## Niobium-doped crystals compared by density of states near the Fermi level and substitution energy

For 10 niobium-doped crystals, the density of states near the Fermi level and substitution energy were calculated with PBEsol, using GPAW. The results are collected in the table that follows.

```
crystal  crystal structure                             defect  DOS within 0.4 eV of the Fermi level (states/eV per atom)  substitution energy (eV)
ZrWC2                 R-3m         Nb-doped, cell of 28 atoms                                                       0.32                       1.1
TiAlCu2            Heusler         Nb-doped, cell of 32 atoms                                                       0.50                       0.9
TiTa2C3             I4/mmm         Nb-doped, cell of 30 atoms                                                       0.31                       0.7
ZrGa3               I4/mmm         Nb-doped, cell of 36 atoms                                                       0.28                       0.7
TiSi                  Cmmm         Nb-doped, cell of 32 atoms                                                       0.59                       0.4
MoSiGe                I4mm         Nb-doped, cell of 27 atoms                                                       0.22                      -0.1
ZrTiSi4               F222         Nb-doped, cell of 36 atoms                                                       0.34                      -0.2
TaSe2                    –  Nb-doped, sheet, cell of 36 atoms                                                       0.46                      -0.2
TaSiAs              P4/nmm         Nb-doped, cell of 24 atoms                                                       0.24                      -0.3
W                      bcc         Nb-doped, cell of 32 atoms                                                       0.45                      -0.3
```

A mean substitution energy of 0.0 eV is found for the 4 entries that contain silicon, compared with 0.5 eV for the rest. The density of states near the Fermi level does not appear to follow the substitution energy in any recognisable way here. These energies describe neutral defects, where atoms are exchanged with the pure elements.